The table below lists formation energy and effective hole mass for 11 crystals of four elements. All values were calculated with PBEsol in VASP. Caveat: a calculated result does not mean the crystal can be made. Some of these crystals exist only on paper.

| crystal | formation energy (eV/atom) | hole mass (mₑ) |
|---|---|---|
| MgGeSbAs (I2_12_12_1) | −0.112 | 0.089 |
| Al4GaInP6 (P3m1) | −0.467 | 0.365 |
| Zn2CdHgS4 (P1) | −0.587 | 0.264 |
| Mg3ZnCdTe5 (Pm) | −0.635 | 0.331 |
| Mg2Zn2TeSe3 (R3m) | −0.792 | 0.379 |
| Y2BeAs2Te (P-6m2) | −0.796 | 0.285 |
| Ba2H3NO6 (P-62m) | −1.659 | 1.273 |
| TiSnPb2O6 (I4mm) | −1.944 | 0.613 |
| ScAlIn2O6 (R-3) | −2.439 | 2.038 |
| Sc2BiBrO4 (P4/mmm) | −2.491 | 1.228 |
| La4Zr2HfO12 (R-3) | −3.596 | 1.082 |

In most cases, a larger effective hole mass goes with a lower formation energy. Compare Al4GaInP6 and Y2BeAs2Te. Effective hole mass: 0.365 mₑ and 0.285 mₑ. Formation energy: −0.467 eV/atom and −0.796 eV/atom. So Al4GaInP6 has the larger effective hole mass but the higher formation energy. MgGeSbAs has the highest formation energy in the table, at −0.112 eV/atom. La4Zr2HfO12 has the lowest, at −3.596 eV/atom.